# Refractive index, volume per atom and static permittivity computed for crystals that contain caesium

For 10 crystals that contain caesium, refractive index, volume per atom and static permittivity were calculated with PBEsol using Quantum ESPRESSO 7.5 and are tabulated below.

```
crystal,structure,long-wavelength refractive index,volume per atom (Å³),static relative permittivity
Cs3RbI4,Im-3m,1.86,44.7,8.33
CsLiTe,P4/nmm,2.20,33.8,8.85
Cs2O,R-3m,2.15,33.5,12.46
Cs3RbH4,Pm-3m,1.79,29.6,11.08
Cs2LiYCl6,Fm-3m,1.75,27.7,10.04
Cs3RbF4,Pm-3m,1.54,25.4,10.95
CsRb3F4,Pm-3m,1.49,23.3,8.37
Cs2AgSbF6,Fm-3m,1.79,19.5,12.66
Cs2NaInF6,Fm-3m,1.54,17.4,7.71
CsZnF3,cubic perovskite,1.68,14.8,9.81
```

A larger volume per atom tends to go with a higher refractive index, with some exceptions. Compared with CsZnF3, CsRb3F4 has the larger volume per atom (23.3 Å³ against 14.8 Å³), yet its refractive index of 1.49 is lower than the 1.68 of CsZnF3. Of all entries, Cs3RbI4 has the largest volume per atom and CsZnF3 the smallest volume per atom, at 44.7 Å³ and 14.8 Å³.